Computed values of transverse speed of sound, maximum zone-centre phonon frequency without LO shift and elastic constant C44 for crystals of three elements

For 15 crystals of three elements, the transverse speed of sound, maximum zone-centre phonon frequency without LO shift and elastic constant C44 were calculated with PET-MAD-S 1.6, using UPET 0.3.1. The results are given in the table below.

\begin{tabular}{lrrr}
\hline
crystal & transverse speed of sound (km/s) & max. phonon at Γ, no LO shift (cm⁻¹) & C44 (GPa) \\
\hline
TaNbN2 (P-3m1) & 3.953 & 667.5 & 183.5 \\
Zr2TiAl (P4/mmm) & 2.396 & 272.1 & 64.2 \\
NbPtMo2 (P4\_2/mmc) & 2.342 & 303.1 & 54.2 \\
KTaO3 (cubic perovskite) & 4.105 & 486.5 & 95.9 \\
TaVRu2 (P4/mmm) & 2.247 & 287.2 & 47.1 \\
CuAuSn2 (P-3m1) & 1.665 & 204.1 & 30.8 \\
CsTlBr2 (P-3m1) & 1.068 & 92.0 & 10.1 \\
Zn2HgS3 (P3m1) & 2.088 & 338.1 & 19.4 \\
TaNbB2 (P4/mmm) & 3.821 & 625.8 & 113.1 \\
TaMoC2 (P4/mmm) & 3.224 & 524.6 & 75.6 \\
GaAlP2 (P-4m2) & 3.864 & 428.8 & 62.8 \\
In3SbP2 (P3m1) & 2.236 & 319.8 & 23.4 \\
WSiAs (P4/nmm) & 2.829 & 480.1 & 101.7 \\
AlCu2Ag (P-3m1) & 2.484 & 327.7 & 44.5 \\
Ge3SeS2 (P-3m1) & 2.739 & 230.0 & 55.8 \\
\hline
\end{tabular}

The transverse speed of sound broadly follows the maximum zone-centre phonon frequency without LO shift: where the maximum zone-centre phonon frequency without LO shift is higher, the transverse speed of sound is mostly higher too. An exception is found in Zn2HgS3 and Ge3SeS2: although the maximum zone-centre phonon frequency without LO shift of Zn2HgS3 is higher (338.1 cm⁻¹ against 230.0 cm⁻¹), its transverse speed of sound is lower than that of Ge3SeS2 (2.088 km/s against 2.739 km/s). Similarly, In3SbP2 and Zr2TiAl do not conform. The maximum zone-centre phonon frequency without LO shift of In3SbP2, 319.8 cm⁻¹, is higher than the 272.1 cm⁻¹ of Zr2TiAl. Even so, the transverse speed of sound of In3SbP2 (2.236 km/s) is lower than that of Zr2TiAl (2.396 km/s). Among these crystals, the maximum zone-centre phonon frequency without LO shift of TaNbN2 is the highest, at 667.5 cm⁻¹. That of CsTlBr2 is the lowest, at 92.0 cm⁻¹.